Let us work through a set of 6 selenium-doped crystals. Their maximum atomic spin moment and maximum gap near the Fermi level were calculated with CP2K 2026.2 at the LDA level and are listed below. The structures used here were relaxed beforehand with PBEsol.

```
crystal  crystal structure                                                               defect  max. spin moment of an atom (μB)  max. gap near the Fermi level (eV)
MnS                   R-3m                                           Se-doped, cell of 28 atoms                               4.4                                0.52
K2NaCl3              P-3m1                                           Se-doped, cell of 24 atoms                               0.9                                3.25
PH4F                P6_3mc                                           Se-doped, cell of 36 atoms                               0.9                                5.62
CsHClF                Ima2                                           Se-doped, cell of 32 atoms                               0.9                                2.78
YClO                P4/nmm  Se-doped, −1.5% biaxial strain in the (001) plane, cell of 24 atoms                               0.7                                3.88
GaN               wurtzite                                           Se-doped, cell of 36 atoms                               0.5                                1.50
```

In this set of crystals, knowing the maximum gap near the Fermi level tells us little about the maximum atomic spin moment. Of all the crystals listed, Se-doped MnS has the largest maximum atomic spin moment, 4.4 μB, while Se-doped GaN has the smallest, 0.5 μB.